The table below gives the mean nearest-neighbour distance and density of 10 crystals that contain tin, calculated with PBEsol in VASP 6.6.1. The mean atomic mass is not a calculated result. It follows directly from the formula.

| crystal | structure | mean atomic mass (u) | mean nearest-neighbour distance (Å) | density (g/cm³) |
|---|---|---|---|---|
| Si3GeSnC3 | Cm | 39.0 | 2.00 | 4.697 |
| CuSnO2 | Imma | 53.6 | 2.01 | 5.328 |
| GeSn2O3 | P2_1/m | 59.7 | 2.09 | 6.120 |
| ZrPtSn3S7 | I4mm | 72.2 | 2.45 | 5.255 |
| Co3AuSn4 | P2/m | 106.1 | 2.54 | 9.934 |
| PdPtSn2 | Pmn2_1 | 134.7 | 2.66 | 11.703 |
| Sn5PbTeSe2S3 | Cm | 98.5 | 2.89 | 6.287 |
| Mg2Sn2Te3S | Pmmm | 87.6 | 2.92 | 5.441 |
| GeSnSb2 | I-42d | 108.7 | 2.93 | 7.073 |
| In4Ag3Sn | P4mm | 112.7 | 3.02 | 8.749 |

Now compare mean nearest-neighbour distance and mean atomic mass. Crystals with a larger mean nearest-neighbour distance mostly have a higher mean atomic mass as well. This is a tendency, not a strict rule. The trend does not hold for every pair. Compare Mg2Sn2Te3S with Co3AuSn4. The mean nearest-neighbour distance of Mg2Sn2Te3S is 2.92 Å, that of Co3AuSn4 is 2.54 Å. But the mean atomic mass of Mg2Sn2Te3S is lower, at 87.6 u against 106.1 u. We see the same kind of exception for GeSnSb2 and PdPtSn2. The mean nearest-neighbour distance is larger for GeSnSb2 (2.93 Å) than for PdPtSn2 (2.66 Å). The mean atomic mass does not follow. It is lower for GeSnSb2 (108.7 u) than for PdPtSn2 (134.7 u). For In4Ag3Sn the mean nearest-neighbour distance is 3.02 Å. No crystal in the table goes above that. For Si3GeSnC3 it is 2.00 Å, and none goes below.